### Density and mean nearest-neighbour distance of crystals that contain tantalum

The table lists the density and mean nearest-neighbour distance of 14 crystals that contain tantalum, calculated with PBEsol in VASP.

\begin{tabular}{lrr}
\hline
crystal & density (g/cm³) & mean nearest-neighbour distance (Å) \\
\hline
Ta3Hg (Cu3Au type) & 17.258 & 2.935 \\
TaAl10W (P312) & 5.647 & 2.754 \\
TaNb2Ru9 (P-3m1) & 12.365 & 2.722 \\
TiTa2NbAl8 (Imm2) & 6.304 & 2.706 \\
TaWSi4 (P4/mmm) & 9.521 & 2.631 \\
TaFeBi (half-Heusler) & 13.660 & 2.601 \\
Ta3SbSe16I2 (F222) & 6.046 & 2.538 \\
TaNb2P3 (P-6m2) & 8.183 & 2.521 \\
Ba2TaBiO6 (P4/mmm) & 8.014 & 2.253 \\
ZrTaCN (R-3m) & 10.790 & 2.233 \\
TaNb5N6 (Pmm2) & 9.481 & 2.211 \\
TaW3C4 (Pm-3m) & 15.522 & 2.185 \\
LaYTa2O8 (P2) & 7.730 & 1.992 \\
LuTaO4 (Imm2) & 9.062 & 1.990 \\
\hline
\end{tabular}

The mean nearest-neighbour distance peaks at 2.935 Å for Ta3Hg and bottoms out at 1.990 Å for LuTaO4. The table reveals no clear link between the density and the mean nearest-neighbour distance.